For 13 films that contain arsenic we calculated electron affinity and minimum direct gap with PBEsol, using VASP, and collected the results in the table.

| crystal | crystal structure | film | electron affinity (eV) | minimum direct gap (eV) |
|---|---|---|---|---|
| Li6SbAs(10-10) | R-3m | 3.9 Å | 2.19 | 0.25 |
| In5Sb2As3(110) | – | 11 Å, Sb at the surface | 4.10 | 0.39 |
| Al3In2As2P3(11-20) | R3m | 6.1 Å | 4.93 | 0.57 |
| CaAlAs(11-20) | P3m1 | 9.9 Å | 3.40 | 0.59 |
| AlGa3InAs5(010) | Imm2 | 8.1 Å | 4.08 | 1.04 |
| Ga2InAs2P(100) | Imm2 | 8.1 Å | 4.03 | 1.16 |
| GaInAs2(11-20) | P3m1 | 6.2 Å | 4.45 | 1.24 |
| Al2InAsP2(010) | Imm2 | 12.0 Å | 4.49 | 1.45 |
| In5As4P(11-20) | R3m | 4.3 Å | 3.62 | 1.62 |
| Cd2AsBr(11-20) | P3m1 | 4.4 Å | 3.68 | 2.19 |
| Al3AsP2(11-20) | P3m1 | 3.9 Å | 3.84 | 2.22 |
| AlGaAsN(11-20) | P3m1 | 3.6 Å | 3.27 | 2.25 |
| BiAsO4(001) | I4_1/a | 5.8 Å | 4.58 | 2.87 |

The electron affinity ranges from 2.19 eV for Li6SbAs(10-10) up to 4.93 eV for Al3In2As2P3(11-20). We see no clear relation between the electron affinity and the minimum direct gap here. Of the crystals in the table, 7 contain indium. Their mean electron affinity is 4.24 eV, and that of the others is 3.49 eV.